Volume per atom and band gap calculated for crystals that contain oxygen

Using VASP, we computed the volume per atom and band gap of 8 crystals that contain oxygen at the PBEsol level. The results are listed in the table.

| crystal | structure | volume per atom (Å³) | band gap (eV) |
|---|---|---|---|
| CO2 | P6/mmm | 8.08 | 0.00 |
| Sn3O | P6_322 | 21.07 | 0.00 |
| CoPdO2 | R-3m | 10.07 | 0.00 |
| SnO | CsCl type | 14.63 | 0.09 |
| PbO | P4/nmm | 20.05 | 1.24 |
| GaO | P-6m2 | 13.44 | 1.26 |
| BaTiO3 | P4/mmm | 16.24 | 1.71 |
| HfSiO4 | I4_1/amd | 10.68 | 5.31 |

No systematic correlation between the volume per atom and the band gap is apparent in these data. Band gaps from PBEsol are generally smaller than measured gaps, and the values here should be read accordingly.